Maximum shift of a host atom and outward shift of the neighbours of lead vacancies in crystals that contain oxygen

Listed here are 9 lead vacancies in crystals that contain oxygen with their maximum shift of a host atom and outward shift of the neighbours, all calculated at the PBEsol level using Quantum ESPRESSO.

```
crystal	crystal structure	defect	max. shift of a host atom (Å)	mean outward shift of neighbours (Å)
Sr3PbO	Pm-3m	Pb vacancy, cell of 39 atoms	0.04	0.04
ZrTi2Pb3O9	P4mm	Pb vacancy (site 3 of 3), cell of 29 atoms	0.12	0.05
SnPbO3	cubic perovskite	Pb vacancy, cell of 39 atoms	0.16	0.16
ZrHfPb2O6	R3m	Pb vacancy (site 1 of 2), cell of 29 atoms	0.17	0.17
Ru4Pb4O13	F-43m	Pb vacancy, cell of 41 atoms	0.21	0.04
ZrTiPb2O6	P4mm	Pb vacancy (site 2 of 2), cell of 29 atoms	0.38	0.09
WMoPb2O8	I-4	Pb vacancy (site 1 of 2), cell of 23 atoms	0.59	0.21
ScTaPb2O6	Amm2	Pb vacancy, cell of 29 atoms	0.65	0.24
Pb3O4	P4_2/mbc	Pb vacancy (3-fold site), cell of 27 atoms	1.28	-0.10
```

Of these crystals, the Pb vacancy in ScTaPb2O6 has the largest outward shift of the neighbours, at 0.24 Å, whilst the Pb vacancy in Pb3O4 has the smallest outward shift of the neighbours, at -0.10 Å. We see no obvious link between maximum shift of a host atom and outward shift of the neighbours in this set.